## Nitrogen vacancies: maximum shift of a host atom and defect formation energy

The calculations used PET-OMAD-S as implemented in UPET 0.3.1. They were carried out for 18 nitrogen vacancies. The table gives the resulting maximum shift of a host atom and defect formation energy.

| crystal | crystal structure | defect | max. shift of a host atom (Å) | defect formation energy (eV) |
|---|---|---|---|---|
| AlInSbN | P3m1 | N vacancy, cell of 35 atoms | 0.77 | 0.7 |
| VW2N3 | P-6m2 | N vacancy (next to 6 W), cell of 23 atoms | 0.04 | 0.9 |
| AlGa3P2N2 | P3m1 | N vacancy (next to 4 Ga), cell of 31 atoms | 0.49 | 2.1 |
| YScIn2N4 | P4/mmm | N vacancy (next to 2 In and 4 Y), cell of 31 atoms | 0.08 | 2.2 |
| MoN | P6_3mc | N vacancy (site 2 of 2), cell of 31 atoms | 0.10 | 2.2 |
| SiGe5N8 | R-3m | N vacancy (next to 4 Ge), cell of 27 atoms | 0.15 | 2.3 |
| Ta3Nb5N8 | Pm | N vacancy (site 3 of 4), cell of 31 atoms | 0.04 | 2.3 |
| TaNb3N4 | P-6m2 | N vacancy (next to 6 Nb), cell of 31 atoms | 0.03 | 2.3 |
| HfMoN2 | P-6m2 | N vacancy (next to 3 Hf and 2 Mo), cell of 31 atoms | 0.14 | 2.3 |
| TiTaCN | R3m | N vacancy, cell of 27 atoms | 0.08 | 2.3 |
| HfTi2N3 | P-3m1 | N vacancy (next to 6 Ti), cell of 23 atoms | 0.08 | 2.9 |
| ZrHfTi2N4 | C2/m | N vacancy (next to 2 Hf, 3 Ti and 1 Zr), cell of 31 atoms | 0.09 | 3.1 |
| ZrHfTiN3 | Imm2 | N vacancy (site 3 of 3), cell of 29 atoms | 0.09 | 3.1 |
| TaNbN2 | P-3m1 | N vacancy, cell of 35 atoms | 0.03 | 3.1 |
| Zr2HfN3 | I4/mmm | N vacancy (next to 1 Hf and 5 Zr), cell of 29 atoms | 0.09 | 3.3 |
| HfN | NiAs type | N vacancy, cell of 35 atoms | 0.05 | 3.4 |
| Y2Sc3AlN6 | Cm | N vacancy (next to 1 Sc and 4 Y), cell of 35 atoms | 0.15 | 3.4 |
| ZrHfCN | R3m | N vacancy, cell of 27 atoms | 0.06 | 3.7 |

Taken together, the 3 crystals that contain aluminium average 0.47 Å in maximum shift of a host atom. The remaining crystals average 0.08 Å. No clear tendency links the defect formation energy to the maximum shift of a host atom here.